Minimum direct gaps across crystals that contain zirconium

I ran PBE+U calculations in GPAW on 7 crystals that contain zirconium, and the table below collects their minimum direct gaps. I used structures that had already been relaxed with PBEsol. The mean atomic mass needs no calculation. It is fixed by the formula.

| crystal | structure | minimum direct gap (eV) | mean atomic mass (u) |
|---|---|---|---|
| ZrHfGe2O8 | C222 | 3.1 | 45.2 |
| BaZrCo2O6 | P4/mmm | 0.9 | 44.2 |
| ZrHfTi2O8 | C222 | 2.3 | 41.1 |
| SrZrCo2O6 | P4/mmm | 1.0 | 39.3 |
| ZrHfSi2O8 | C222 | 3.7 | 37.8 |
| CaZrCo2O6 | R32 | 1.7 | 34.5 |
| CaZrCo2O6 | P4/mmm | 1.1 | 34.5 |

In this table, the mean atomic mass and the minimum direct gap show no clear relation. I find the largest minimum direct gap for ZrHfSi2O8 (3.7 eV) and the smallest for BaZrCo2O6 (0.9 eV). For the 4 entries that contain cobalt, the mean minimum direct gap comes to 1.2 eV. For the others it is 3.0 eV. I see a steady fall of the minimum direct gap in the series CaZrCo2O6 (P4/mmm) 1.1 eV, SrZrCo2O6 1.0 eV, BaZrCo2O6 0.9 eV, where one element moves down its group.